Crystals of space group Amm2 that contain ruthenium: maximum atomic spin moment and density of states near the Fermi level

For 7 crystals of space group Amm2 that contain ruthenium I calculated maximum atomic spin moment and density of states near the Fermi level with PBEsol. The runs were done in GPAW, and the results are in the table. Mean atomic mass is fixed by composition and is listed for reference, not as a result.

```
crystal      max. spin moment of an atom (μB)  DOS within 0.2 eV of the Fermi level (states/eV per atom)  mean atomic mass (u)
RuPbTeO3                                 0.57                                                      0.554                 80.64
RuPbSO3                                  0.74                                                      0.707                 64.72
Zr2VRu3Si3                               0.83                                                      0.631                 68.98
CoIr3Ru2                                 0.87                                                      1.080                139.62
Co3PtRu2Si3                              1.35                                                      1.006                 73.14
Co4NiRu3                                 1.46                                                      1.175                 74.70
Co5Ru                                    1.71                                                      1.159                 65.96
```

Crystals with a higher density of states near the Fermi level tend to have a larger maximum atomic spin moment as well, though not without exceptions. The tendency breaks for RuPbSO3 and Zr2VRu3Si3. Although the density of states near the Fermi level of RuPbSO3 (0.707 states/eV per atom) is higher than that of Zr2VRu3Si3 (0.631 states/eV per atom), the maximum atomic spin moment of RuPbSO3 (0.74 μB) is smaller than that of Zr2VRu3Si3 (0.83 μB).

The density of states near the Fermi level of Co4NiRu3 is the highest in the set (1.175 states/eV per atom), and that of RuPbTeO3 is the lowest (0.554 states/eV per atom). Mean density of states near the Fermi level: 1.105 states/eV per atom for the 4 crystals that contain cobalt, 0.631 states/eV per atom for the remaining ones.